# Table of defect formation energy and maximum shift of a host atom for point defects in crystals that contain aluminium

Consider 14 point defects in crystals that contain aluminium. For each of them, defect formation energy and maximum shift of a host atom were calculated with SevenNet-0, using SevenNet, and the results are collected in the table.

```
crystal        crystal structure                                               defect  defect formation energy (eV)  max. shift of a host atom (Å)
Al10WMo                     P312    Mo-on-Al antisite (site 2 of 5), cell of 48 atoms                        -0.621                           0.07
AlGa2InO6                     R3                    Li interstitial, cell of 41 atoms                        -0.599                           0.28
Al4Ni                       R-3m                         Ni vacancy, cell of 34 atoms                        -0.051                           0.24
GaAlP2                      P3m1                     H interstitial, cell of 37 atoms                         0.635                           0.44
Al2CoCu                   P4/mmm                  Cu-on-Co antisite, cell of 32 atoms                         0.838                           0.09
AlGa4SbAs4                    Cm    Sb-on-Ga antisite (site 1 of 4), cell of 30 atoms                         1.285                           0.26
Ga3AlAs4                    Amm2    As-on-Ga antisite (site 2 of 2), cell of 32 atoms                         1.343                           0.05
Al2InSb2As                 I-4m2                    In interstitial, cell of 31 atoms                         1.599                           0.21
Al3Ga2As2P3                 Imm2                  Ga-on-As antisite, cell of 30 atoms                         1.780                           0.08
AlInAs2                    P-4m2                    As interstitial, cell of 33 atoms                         1.826                           1.30
ScAl2InN4                   P3m1  N vacancy (next to 3 Al and 1 In), cell of 31 atoms                         3.625                           0.23
TaNbAl2Pb4O12             I4/mmm  O vacancy (next to 1 Al and 1 Nb), cell of 39 atoms                         4.168                           0.27
Ti2AlCuO6                     R3                         Al vacancy, cell of 39 atoms                         5.218                           0.35
AlGa3O6                       Cm           Ga vacancy (site 3 of 3), cell of 29 atoms                         9.140                           0.18
```

At the top of the range stands the As interstitial in AlInAs2, with a maximum shift of a host atom of 1.30 Å. At the bottom stands the As-on-Ga antisite in Ga3AlAs4, with 0.05 Å. Plotted against each other, defect formation energy and maximum shift of a host atom would show no clear trend in this table. Averaged over the 4 crystals that contain indium, the maximum shift of a host atom comes to 0.51 Å, compared with 0.20 Å for the rest. We treat the defects as neutral and take their energies for exchange of atoms with the pure elements.